### Computed values of volume per atom, net spin moment per atom and band gap for crystals of space group Imma that contain oxygen

Listed below are 8 crystals of space group Imma that contain oxygen with their volume per atom, net spin moment per atom and band gap. The values were calculated in the unnamed plane-wave code at the PBE level.

```
crystal   volume per atom (Å³)  net moment per atom (μB)  band gap (eV)
Co2SnO4                  11.87                       0.9            0.0
Co2PtO4                  11.22                       0.8            0.0
TaCo2O4                  11.46                       0.7            0.0
CuSnO2                   19.04                       0.2            0.0
ZnCoNiO4                  9.91                       0.1            0.0
MnZnNiO4                 10.34                       0.1            0.0
GaFe2O4                  10.70                       0.1            0.0
ZnFeNiO4                 10.10                       0.0            0.0
```

Where the volume per atom was larger, the net spin moment per atom was usually larger too. One counterexample was CuSnO2, whose volume per atom of 19.04 Å³ was larger than that of Co2PtO4, at 11.22 Å³. Its net spin moment per atom, 0.2 μB, was nevertheless smaller than the 0.8 μB found for Co2PtO4.

Some of these crystals exist only on paper, and calculations of this kind could not show whether all of them can be made.